### Calculated lattice parameter b, formation energy, lattice parameter c and volume per atom of crystals of space group Pbca that contain antimony

The table that follows reports the lattice parameter b, formation energy, lattice parameter c and volume per atom of 7 crystals of space group Pbca that contain antimony, each calculated with PBE in VASP.

| crystal | b (Å) | formation energy (eV/atom) | c (Å) | volume per atom (Å³) |
|---|---|---|---|---|
| CdSb | 8.422 | -0.043 | 8.721 | 30.26 |
| ZnSb | 7.818 | -0.024 | 8.216 | 25.22 |
| VIrSb | 7.254 | -0.046 | 9.435 | 18.05 |
| NiSnSb | 6.663 | -0.171 | 11.435 | 20.74 |
| CoSiSb | 6.332 | -0.132 | 11.300 | 17.00 |
| CoGeSb | 6.290 | -0.090 | 11.250 | 17.91 |
| NiSiSb | 6.214 | -0.190 | 10.828 | 17.20 |

Crystals with a higher formation energy tend to have a smaller lattice parameter c. The trend does not hold for CoSiSb and NiSiSb. Although the formation energy of CoSiSb, -0.132 eV/atom, is higher than that of NiSiSb, -0.190 eV/atom, its lattice parameter c is larger, at 11.300 Å against 10.828 Å. Among these crystals, NiSnSb has the largest lattice parameter c at 11.435 Å, while ZnSb has the smallest at 8.216 Å.